This table collects calculated formation energy, lattice parameter a and density for 9 crystals of space group P4mm that contain silver. The calculations were carried out in VASP 6.6.1 with r2SCAN. The mean atomic mass in the table is not a calculated result, as it follows directly from the chemical formula.

```
crystal       formation energy (eV/atom)  a (Å)  mean atomic mass (u)  density (g/cm³)
VInAg2O5                           −1.20   3.88                 51.28             6.40
In5Ag2Sn                            0.03   3.22                113.57             7.98
Ti2Cu5AgW2                          0.14   3.19                 88.90            10.43
Ti2Ta2Cu5Ag                         0.05   3.21                 88.32            10.07
Ti2Cu5AgMo2                         0.08   3.17                 71.32             8.41
LaAg2BiSe2O2                       −1.48   4.07                 94.20             7.98
TaInAg2O5                          −1.51   3.98                 65.72             7.56
NbInAg2O5                          −1.45   3.99                 55.94             6.44
Ni3Ag3Sn2                           0.03   4.10                 92.14             9.79
```

Crystals whose formation energy is higher mostly turn out to have a smaller lattice parameter a. One exception concerns Ni3Ag3Sn2 and TaInAg2O5. The formation energy is higher for Ni3Ag3Sn2 (0.03 eV/atom) than for TaInAg2O5 (−1.51 eV/atom), while the lattice parameter a of Ni3Ag3Sn2, at 4.10 Å, is larger than that of TaInAg2O5, at 3.98 Å. Going down the group in the series VInAg2O5 3.88 Å, NbInAg2O5 3.99 Å, TaInAg2O5 3.98 Å, the lattice parameter a goes up at some steps and down at others.